The table lists band gap and maximum atomic spin moment for 8 crystals that contain strontium, calculated with TM in VASP 6.6.1. The column for mean atomic mass is taken from the formula, not from the calculations.

```
crystal           structure  band gap (eV)  max. spin moment of an atom (μB)  mean atomic mass (u)
SrNi2O6               P-31m           0.00                               0.2                  33.4
Sr2VO4               I4/mmm           0.00                               0.9                  41.5
Sr2TiRuO6             Fm-3m           0.00                               1.4                  42.0
SrRuO3     cubic perovskite           0.00                               1.4                  47.3
Sr4WMoO8               Cmmm           0.00                               1.5                  54.2
SrReF6                 R-3m           1.90                               2.5                  48.5
SrMnSO6                P312           1.33                               2.7                  30.1
SrMnWO6                P312           2.08                               2.7                  46.9
```

Crystals with a larger band gap mostly have a larger maximum atomic spin moment as well. Compare SrReF6 with SrMnSO6. With 1.90 eV, SrReF6 has a larger band gap than SrMnSO6 (1.33 eV), and still its maximum atomic spin moment of 2.5 μB is smaller than that of SrMnSO6, which is 2.7 μB.